This entry gives the calculated shear modulus and bulk modulus for 8 crystals of space group Amm2, obtained with r2SCAN in VASP.

| crystal | shear modulus (GPa) | bulk modulus (GPa) |
|---|---|---|
| AlB3N4 | 224 | 314.04 |
| Si5Ge2Sn | 57 | 80.90 |
| AlB3Sb4 | 61 | 82.96 |
| AlIn3SbP3 | 34 | 64.28 |
| B4BiP3 | 124 | 138.54 |
| In4As3P | 30 | 60.35 |
| AlB3As4 | 87 | 112.38 |
| AlB3P4 | 107 | 134.35 |

The table places AlB3N4 at the top in shear modulus with 224 GPa and In4As3P at the bottom with 30 GPa. Without exception, a crystal with a higher rank in shear modulus also has a higher rank in bulk modulus. The mean shear modulus is 121 GPa for the 5 crystals that contain boron and 40 GPa for all other entries.